**Calculated mean nearest-neighbour distance, density and band gap of crystals of space group P-6m2 that contain phosphorus**

This table gathers calculated values of mean nearest-neighbour distance, density and band gap for 9 crystals of space group P-6m2 that contain phosphorus. The calculations used r2SCAN+rVV10 and were run in the unnamed plane-wave code. We list the mean atomic mass for reference. It follows from the formula.

```
crystal    mean atomic mass (u)  mean nearest-neighbour distance (Å)  density (g/cm³)  band gap (eV)
Sr2NiCuP2                    60                                2.583            4.972           0.00
B2PN                         17                                1.680            2.222           0.00
TaNbP2                       84                                2.532            8.823           0.00
GaBP2                        36                                2.079            2.880           0.72
BP                           21                                1.849            2.117           0.83
YPbPI2                      116                                3.020            4.496           0.90
ScPbPI2                     107                                2.944            4.543           1.04
ScPbPCl2                     71                                2.751            3.371           1.13
ScPbPBr2                     89                                2.828            4.031           1.32
```

Among these crystals, TaNbP2 has the highest density (8.823 g/cm³) and BP the lowest (2.117 g/cm³). Crystals with a higher density tend to have a higher mean atomic mass as well. Sr2NiCuP2 and ScPbPBr2 go against this trend: Sr2NiCuP2 has the higher density of the two (4.972 g/cm³ against 4.031 g/cm³), yet its mean atomic mass is lower (60 u against 89 u). The lower density of ScPbPBr2 compared with Sr2NiCuP2 follows from its volume per atom of 36.494 Å³ against 20.008 Å³, which outweighs its heavier atoms. For the 3 crystals that contain boron, the density averages 2.406 g/cm³. The other crystals average 5.039 g/cm³.